Computed change in volume per atom, distance to the site's neighbours, gap between filled and empty levels and maximum atomic spin moment for a set of rhenium-doped crystals

Each of the 7 rhenium-doped crystals in this table has its change in volume per atom, distance to the site's neighbours, gap between filled and empty levels and maximum atomic spin moment from an r2SCAN+rVV10 calculation run in the unnamed plane-wave code.

| crystal | crystal structure | defect | change in volume (%) | mean distance to neighbours (Å) | gap between filled and empty levels (eV) | max. spin moment of an atom (μB) |
|---|---|---|---|---|---|---|
| HfO2 | P4_2/nmc | Re-doped, cell of 48 atoms | -0.93 | 1.99 | 0.6 | 0.585 |
| SiC | P6_3mc | Re-doped, cell of 32 atoms | 2.16 | 1.99 | 0.0 | 0.531 |
| SnS | Pnma | Re-doped, cell of 32 atoms | -2.21 | 2.37 | 0.1 | 0.706 |
| SiGe | zinc blende | Re-doped, cell of 54 atoms | 0.28 | 2.41 | 0.0 | 0.657 |
| ZnTe | zinc blende | Re-doped, cell of 32 atoms | -0.19 | 2.59 | 0.0 | 0.595 |
| Sb2Te3 | R-3m | Re-doped, cell of 35 atoms | -1.81 | 2.74 | 0.0 | 1.220 |
| InSe | P-6m2 | Re-doped, cell of 32 atoms | -3.57 | 2.77 | 0.5 | 2.523 |

No other crystal in the table reaches the change in volume per atom of Re-doped SiC, 2.16 %, and none falls below that of Re-doped InSe, -3.57 %. Where the maximum atomic spin moment is larger, the change in volume per atom is usually smaller. The rule does not hold for every pair. Re-doped SiGe has a larger maximum atomic spin moment than Re-doped HfO2 (0.657 μB against 0.585 μB), yet a larger change in volume per atom (0.28 % against -0.93 %).